### Minimum direct gap and minimum optical phonon frequency of crystals of two elements

Calculations with PBE in GPAW gave the minimum direct gap and minimum optical phonon frequency listed here for 9 crystals of two elements.

| crystal | minimum direct gap (eV) | min. optical phonon at Γ (cm⁻¹) |
|---|---|---|
| ScF3 (ReO3 type) | 6.666 | 125.4 |
| MgF2 (Pnma) | 6.121 | -100.2 |
| RbH (P6_3/mmc) | 3.360 | 55.5 |
| HgS (P3_221) | 1.683 | 32.5 |
| Ag2S (Pn-3m) | 1.531 | 24.1 |
| Ca2Sn (antifluorite) | 0.740 | 141.0 |
| Cu2O (Pn-3m) | 0.452 | 67.0 |
| SiGe (Ama2) | 0.407 | 68.4 |
| In2Se3 (Imm2) | 0.286 | 28.9 |

Within this table, the minimum direct gap does not follow the minimum optical phonon frequency in any clear way. In this table, a negative phonon frequency stands for an imaginary one and indicates that the structure is unstable as given.